# Change in volume per atom and density of states near the Fermi level of point defects in crystals that contain copper

For 9 point defects in crystals that contain copper, this entry gives change in volume per atom and density of states near the Fermi level as obtained from PBEsol calculations in VASP 6.6.1.

| crystal | crystal structure | defect | change in volume (%) | DOS within 0.4 eV of the Fermi level (states/eV per atom) |
|---|---|---|---|---|
| Cu | fcc | Co-doped, cell of 27 atoms | -0.4 | 0.4 |
| Cu3Au3Sn2 | Amm2 | 16.7% Ag | -0.3 | 0.3 |
| Al4NiCuW2 | P4/mmm | 12.5% Nb | 0.7 | 0.8 |
| Ni3Cu3Sn2 | Pmm2 | Pt-doped, cell of 32 atoms | 1.0 | 0.5 |
| CuBiTeO | P4/nmm | 12.5% N | 1.2 | 0.2 |
| In2Cu3Pd3 | Pmm2 | 8.33% Au | 1.3 | 0.3 |
| Cu2Ru3Mo | P-6m2 | 16.7% Au | 2.2 | 1.0 |
| Al7Cu | C2/m | In-doped, cell of 24 atoms | 2.4 | 0.4 |
| ZnCuO2 | R3m | 25% In | 4.6 | 0.5 |

Sorting the table by change in volume per atom does not bring the densities of states near the Fermi level into any clear order. Of the crystals listed, Cu2Ru3Mo with 16.7% Au has the highest density of states near the Fermi level, 1.0 states/eV per atom, and CuBiTeO with 12.5% N the lowest, 0.2 states/eV per atom.